## Calculated shear modulus and electronic permittivity of crystals that contain lithium

Calculated with PBE in Quantum ESPRESSO 7.5, the shear modulus and electronic permittivity of 13 crystals that contain lithium are collected in the table below. The mean atomic mass is not a calculated result. It follows directly from the formula.

```
crystal       structure  mean atomic mass (u)  shear modulus (GPa)  electronic relative permittivity
NaLi3I4           Pm-3m                    69                   11                               3.9
LiI            wurtzite                    67                    5                               3.2
LiBr           wurtzite                    43                    7                               2.7
NaLiPtH4          I-4m2                    33                   11                               3.9
Li2BrCl          P4/mmm                    32                   18                               3.2
KLi2AgF4            I-4                    30                   11                               2.3
CsLi3F4           Pm-3m                    29                   16                               2.1
Li2ZrN2           P-3m1                    27                  114                               7.6
NaLiSi2Ge2N6         Cm                    26                   93                               4.6
RbLiH2           P4/mmm                    24                   12                               3.3
LiCl          rock salt                    21                   20                               2.9
Li4HCl3           Pm-3m                    17                   22                               3.1
LiH           rock salt                     4                   43                               4.4
```

Crystals with a higher mean atomic mass mostly have a lower shear modulus, though not in every case. Compare Li2ZrN2 with LiCl. The mean atomic mass of Li2ZrN2 is higher (27 u against 21 u), yet its shear modulus (114 GPa) is higher than that of LiCl (20 GPa). Likewise, NaLi3I4 shows a higher mean atomic mass than LiBr (69 u vs. 43 u), while its shear modulus is higher (11 GPa vs. 7 GPa). The highest shear modulus in the table belongs to Li2ZrN2 (114 GPa), the lowest to LiI (5 GPa).

Calculations of this kind do not show whether all of these crystals can be made, and some exist only on paper.